For 10 crystals that contain silver, volume per atom, shear modulus and formation energy were computed with UPET at the PET-OMat-S level and are collected below.

| crystal | structure | volume per atom (Å³) | shear modulus (GPa) | formation energy (eV/atom) |
|---|---|---|---|---|
| Cd3CoNi3Ag | P4mm | 15.34 | 25.3 | 0.203 |
| Cu3Ag | Pmmn | 13.34 | 29.2 | 0.082 |
| In2NiCu2Ag3 | Amm2 | 16.42 | 26.8 | 0.037 |
| AgPt7 | Fm-3m | 15.74 | 55.5 | -0.008 |
| CrAgTe2 | P-3m1 | 24.06 | 14.7 | -0.131 |
| ZnCuAgSiTe4 | I-4 | 29.00 | 19.6 | -0.173 |
| Ag2HgSiTeSe3 | Cm | 28.08 | 14.2 | -0.217 |
| SrAg2BiP | I4mm | 24.76 | 16.6 | -0.339 |
| La4Al12CuAgAu2 | I4mm | 20.79 | 46.0 | -0.568 |
| Na2In3AgS6 | C2/m | 21.15 | 22.4 | -0.706 |

The data show a tendency for volume per atom to be smaller where shear modulus is higher. This does not hold for La4Al12CuAgAu2 and Cd3CoNi3Ag: La4Al12CuAgAu2 has the higher shear modulus (46.0 GPa against 25.3 GPa), but its volume per atom is larger (20.79 Å³ against 15.34 Å³). Across the set, shear modulus spans 14.2 GPa (Ag2HgSiTeSe3) to 55.5 GPa (AgPt7). Crystals that contain tellurium (3 in total) have a mean shear modulus of 16.2 GPa, against 31.7 GPa for the others.